The data cover 10 crystals that contain manganese. Their maximum atomic spin moments were computed in SIESTA 5.4.2 at the WC level. A prior relaxation with PBE provided the structures for these calculations. Unlike the other columns, the mean atomic mass is fixed by the formula.

| crystal | structure | mean atomic mass (u) | max. spin moment of an atom (μB) |
|---|---|---|---|
| Mn2FePt9 | P4/mmm | 160.12 | 3.80 |
| Mn2GaAg4Pb | R-3m | 102.28 | 4.12 |
| Mn2FePd9 | P4/mmm | 93.63 | 3.93 |
| MnCdTeSe | P3m1 | 93.48 | 4.50 |
| MnNi2Pt | Pmmm | 91.85 | 3.44 |
| Mn2GaAg4Sn | R-3m | 91.22 | 4.05 |
| MnRu3 | Cmmm | 89.54 | 2.89 |
| Mn2FeNi9 | P4/mmm | 57.83 | 3.22 |
| Mn2HgO4 | Fddd | 53.49 | 3.59 |
| MnCoB2 | Pmn2_1 | 33.87 | 1.73 |

The mean atomic mass and the maximum atomic spin moment tend to rise together. Where the mean atomic mass is higher, the maximum atomic spin moment is mostly larger too. Against the trend, the maximum atomic spin moment of Mn2FePt9 is smaller than that of MnCdTeSe, at 3.80 μB against 4.50 μB. This holds although the mean atomic mass of Mn2FePt9 is higher, at 160.12 u against 93.48 u. MnRu3 and Mn2HgO4 form one more exception. With 89.54 u, MnRu3 has a higher mean atomic mass than Mn2HgO4 with 53.49 u. Even so, MnRu3 has a smaller maximum atomic spin moment, at 2.89 μB against 3.59 μB. Consider the series Mn2FeNi9 3.22 μB, Mn2FePd9 3.93 μB, Mn2FePt9 3.80 μB. One element moves down its group, but the maximum atomic spin moment shows no steady trend. Mn2GaAg4Sn and MnRu3 agree closely in mean atomic mass, with 91.22 u and 89.54 u. They differ clearly in maximum atomic spin moment, with 4.05 μB and 2.89 μB.